Below are the formation energy, density and volume per atom of 17 crystals that contain oxygen. The calculations used SevenNet-0 as implemented in SevenNet. Mean atomic masses need no calculation of the kind above. They are read off the chemical formula.

| crystal | mean atomic mass (u) | formation energy (eV/atom) | density (g/cm³) | volume per atom (Å³) |
|---|---|---|---|---|
| SiGeO4 (Pnc2) | 27.5 | -2.076 | 5.3 | 8.650 |
| NbAlO4 (P-4m2) | 30.6 | -2.546 | 5.1 | 10.053 |
| LuAlO3 (Imma) | 50.0 | -3.349 | 8.2 | 10.120 |
| Ti4C3O (R-3m) | 30.4 | -1.378 | 5.0 | 10.143 |
| TiSiO4 (Cmcm) | 23.3 | -2.831 | 3.4 | 11.332 |
| Ca2TiTaO6 (P4/mmm) | 40.5 | -2.996 | 5.4 | 12.540 |
| LaNbSiGeO8 (I-4m2) | 38.4 | -2.511 | 5.1 | 12.595 |
| ZrHfO4 (P2_12_12) | 55.6 | -3.466 | 7.3 | 12.695 |
| Ta3NbO10 (Pmm2) | 56.8 | -2.771 | 7.4 | 12.817 |
| LiBiO2 (R-3m) | 62.0 | -1.356 | 7.5 | 13.689 |
| LuAgO2 (I4_1/amd) | 78.7 | -2.239 | 9.4 | 13.842 |
| BaNb2PbO6 (P4/mmm) | 62.6 | -2.385 | 7.4 | 14.073 |
| GaAg3O3 (R32) | 63.0 | -0.497 | 6.8 | 15.308 |
| CdGeCO (R3m) | 53.3 | 0.342 | 5.6 | 15.872 |
| InAgO (half-Heusler) | 79.6 | -0.126 | 8.1 | 16.357 |
| SrTiSeO2 (Pmm2) | 49.3 | -2.427 | 4.5 | 18.239 |
| KIO4 (I4_1/a) | 38.3 | -0.787 | 3.4 | 18.680 |

The density hardly separates LuAlO3 (8.2 g/cm³) from InAgO (8.1 g/cm³). Their mean atomic masses, 50.0 u and 79.6 u, are clearly apart. There is a tendency for the mean atomic mass to be higher when the density is higher. LuAlO3 and GaAg3O3 go against this tendency. LuAlO3 has the higher density (8.2 g/cm³ against 6.8 g/cm³), yet its mean atomic mass is lower: 50.0 u against 63.0 u. Comparing GaAg3O3 with LuAlO3, the heavier atoms point to a higher density for GaAg3O3. The larger volume per atom of GaAg3O3, 15.308 Å³ against 10.120 Å³, reverses this and makes GaAg3O3 the less dense crystal. SiGeO4 is another exception: it has the higher density (5.3 g/cm³ against 4.5 g/cm³ for SrTiSeO2), yet its mean atomic mass is lower (27.5 u against 49.3 u). The volume per atom is 18.239 Å³ for SrTiSeO2 and 8.650 Å³ for SiGeO4. This difference more than makes up for the heavier atoms of SrTiSeO2, which is why SrTiSeO2 has the lower density. For the 3 entries that contain silver, the mean density comes to 8.1 g/cm³. The other entries average 5.8 g/cm³.